The density and mean nearest-neighbour distance given below were computed for 9 crystals that contain titanium at the LDA+U level, with SIESTA used for all runs. These results say nothing about whether all the crystals can be produced. Some of them are purely hypothetical.

\begin{tabular}{lrrr}
\hline
crystal & structure & density (g/cm³) & mean nearest-neighbour distance (Å) \\
\hline
TiO2 & I4\_1/amd & 3.89 & 1.937 \\
TiO2 & rutile & 4.27 & 1.950 \\
TiO2 & Pbcn & 4.34 & 1.916 \\
HfTiO4 & P2\_1/m & 4.40 & 1.885 \\
Li2TiPbO4 & I-4m2 & 5.65 & 2.064 \\
Ba2ZrTiO6 & P4/mmm & 6.31 & 2.163 \\
HfTiSn2O6 & Amm2 & 7.17 & 1.986 \\
ZrTiPb2O6 & R3m & 8.27 & 2.085 \\
TiPbBi2O6 & R3 & 8.76 & 2.092 \\
\hline
\end{tabular}

Where a crystal has a higher density than another, its mean nearest-neighbour distance is in most cases larger as well. A counterexample is given by HfTiO4 and TiO2 (I4_1/amd). Although HfTiO4 has the higher density (4.40 g/cm³ against 3.89 g/cm³), a smaller mean nearest-neighbour distance is obtained for it (1.885 Å against 1.937 Å). Of all entries, Ba2ZrTiO6 has the largest mean nearest-neighbour distance, at 2.163 Å, while HfTiO4 has the smallest mean nearest-neighbour distance, at 1.885 Å.